**Calculated maximum shift of a host atom and outward shift of the neighbours for cadmium vacancies**

Using MACE 0.3.16 with MACE-MPA-0, I calculated the maximum shift of a host atom and outward shift of the neighbours of 13 cadmium vacancies, as listed below.

```
crystal     crystal structure                                                      defect  max. shift of a host atom (Å)  mean outward shift of neighbours (Å)
Mg2ZnCdTe4               P3m1                                Cd vacancy, cell of 31 atoms                           0.28                                −0.239
ZnCd5Se2S4                 Cm                  Cd vacancy (site 4 of 5), cell of 23 atoms                           0.23                                −0.184
MgZnCd2S4                P3m1                  Cd vacancy (site 1 of 2), cell of 31 atoms                           0.20                                −0.181
Li2Cd4AgAu                R3m  Cd vacancy (next to 1 Ag, 1 Au and 6 Li), cell of 31 atoms                           0.30                                −0.178
CdSe              zinc blende                                Cd vacancy, cell of 31 atoms                           0.17                                −0.172
MgZnCd2Se4                I-4                  Cd vacancy (site 2 of 2), cell of 31 atoms                           0.17                                −0.158
Cd6Se5S                    Cm                  Cd vacancy (site 4 of 6), cell of 23 atoms                           0.22                                −0.130
Cd5Se2S3                  R3m                  Cd vacancy (site 5 of 5), cell of 29 atoms                           0.19                                −0.113
MgCd5Se3S3               P3m1                  Cd vacancy (site 5 of 5), cell of 35 atoms                           0.21                                −0.082
CdAu3              Cu3Au type                                Cd vacancy, cell of 31 atoms                           0.06                                −0.064
CdSnO3                   C2/m                                Cd vacancy, cell of 29 atoms                           0.57                                 0.135
CdCl2                       –                         Cd vacancy, sheet, cell of 35 atoms                           0.17                                 0.164
MgZnCdO3                   Cm                  Cd vacancy (site 2 of 2), cell of 35 atoms                           0.59                                 0.199
```

I could not see any clear link between the outward shift of the neighbours and the maximum shift of a host atom in these results.